**Calculated density of states near the Fermi level and work function of films that contain bismuth**

Below are 8 films that contain bismuth with their density of states near the Fermi level and work function. All values were calculated with PBEsol using SIESTA 5.4.2. Before these calculations, each structure was relaxed with PBE.

| crystal | crystal structure | film | DOS within 0.2 eV of the Fermi level (states/eV per atom) | work function (eV) |
|---|---|---|---|---|
| AlCo2Bi(001) | P2_1 | 10.0 Å | 1.7 | 4.0 |
| Fe2CuAuBi2(001) | P-4m2 | 7.6 Å | 1.1 | 3.8 |
| In2Ni3Bi2(110) | C2/m | 4.0 Å | 0.7 | 4.0 |
| BaPd2BiSb(010) | Pmm2 | 17.1 Å | 0.6 | 3.5 |
| SnBi2(11-20) | – | 14 Å, Sn at the surface | 0.5 | 4.0 |
| Li5Bi(10-10) | R32 | 7.6 Å | 0.3 | 2.5 |
| GaBi(100) | P4/nmm | 7.0 Å | 0.5 | 4.1 |
| PtBiTe(001) | P2_13 | 10.2 Å | 0.5 | 4.3 |

The largest work function in the table belongs to PtBiTe(001) (4.3 eV), the smallest to Li5Bi(10-10) (2.5 eV). Knowing the work function of a crystal in this table says little about its density of states near the Fermi level.